Density, volume per atom and band gap of crystals that contain calcium

The table lists the density, volume per atom and band gap of 12 crystals that contain calcium. The values were calculated with r2SCAN in GPAW. The mean atomic mass was not computed in the calculations. It is derived from the formula.

| crystal | structure | density (g/cm³) | volume per atom (Å³) | mean atomic mass (u) | band gap (eV) |
|---|---|---|---|---|---|
| Ca4Te3Se | P-4m2 | 3.425 | 37.7 | 78 | 3.043 |
| CsCaBr3 | cubic perovskite | 3.674 | 37.3 | 83 | 5.195 |
| CsCaIBr2 | P4/mmm | 3.759 | 40.6 | 92 | 4.796 |
| Ca2GaCuTe4 | I-42m | 4.293 | 35.0 | 90 | 1.089 |
| CaCu2GeSe4 | I-42m | 4.797 | 24.0 | 69 | 0.965 |
| Ca2AgSb | Heusler | 4.812 | 26.7 | 77 | 0.000 |
| Ca3Ag3As2P | P-62m | 5.495 | 21.0 | 69 | 0.000 |
| CaZr2PbO6 | P4/mmm | 6.209 | 14.1 | 53 | 3.372 |
| CaPd2Ge2 | I4/mmm | 7.046 | 18.8 | 80 | 0.000 |
| Ca3Hf3Sn2C2 | P-4m2 | 7.340 | 20.7 | 92 | 0.000 |
| CaPbBi2 | P4/mmm | 9.010 | 30.7 | 166 | 0.000 |
| CaCuPt4 | Cmmm | 13.958 | 17.5 | 147 | 0.000 |

Among these crystals, the volume per atom is largest for CsCaIBr2 and smallest for CaZr2PbO6. The values are 40.6 Å³ and 14.1 Å³. The table shows a tendency. The higher the density, the smaller the volume per atom, in most cases. The tendency does not hold for CaPbBi2 and Ca3Ag3As2P. The density of CaPbBi2 is higher: 9.010 g/cm³ against 5.495 g/cm³. But its volume per atom is larger: 30.7 Å³ against 21.0 Å³. The density of CaPbBi2 exceeds that of Ca3Ag3As2P, even though CaPbBi2 has the larger volume per atom. This follows from the mean atomic mass. For CaPbBi2 it is 166 u, and for Ca3Ag3As2P it is 69 u. The higher mass more than makes up for the larger volume.